# Calculated densities of states at the Fermi level for crystals that contain titanium

The table summarizes the densities of states at the Fermi level computed for 14 crystals that contain titanium, using the WC method as implemented in FLEUR. The crystal structures had been relaxed beforehand with PBEsol. The values of the mean atomic mass are derived from the composition alone and are not results of the calculations.

| crystal | structure | mean atomic mass (u) | DOS at the Fermi level (states/eV per atom) |
|---|---|---|---|
| HfTi2NiSi4 | Pm | 55.7 | 0.6 |
| LiTiO2 | R-3m | 21.7 | 0.4 |
| TiCu | P4/nmm | 55.7 | 0.6 |
| TiCo2 | cubic Laves | 55.2 | 1.4 |
| Ti3Zn | Cu3Au type | 52.2 | 1.0 |
| TiNbSi3Ge | C2 | 49.6 | 0.3 |
| TiTa2C2 | R-3m | 86.8 | 0.2 |
| Ti3Ag | Cu3Au type | 62.9 | 2.2 |
| Ti3Hg | Cu3Au type | 86.0 | 1.1 |
| SrEuTi2O6 | Fm-3m | 43.1 | 0.4 |
| TiSi2 | fluorite | 34.7 | 1.3 |
| TiTaC2 | R-3m | 63.2 | 0.3 |
| Ti3Sn | Cu3Au type | 65.6 | 1.2 |
| TiAlW | P-6m2 | 86.2 | 0.4 |

With 2.2 states/eV per atom, the density of states at the Fermi level of Ti3Ag is the highest in the set. The lowest density of states at the Fermi level, 0.2 states/eV per atom, is calculated for TiTa2C2. The mean atomic mass and the density of states at the Fermi level of the listed crystals do not appear to be correlated in any clear way. A close match in mean atomic mass between Ti3Ag (62.9 u) and TiTaC2 (63.2 u) is not reflected in the density of states at the Fermi level, which amounts to 2.2 states/eV per atom and 0.3 states/eV per atom, respectively.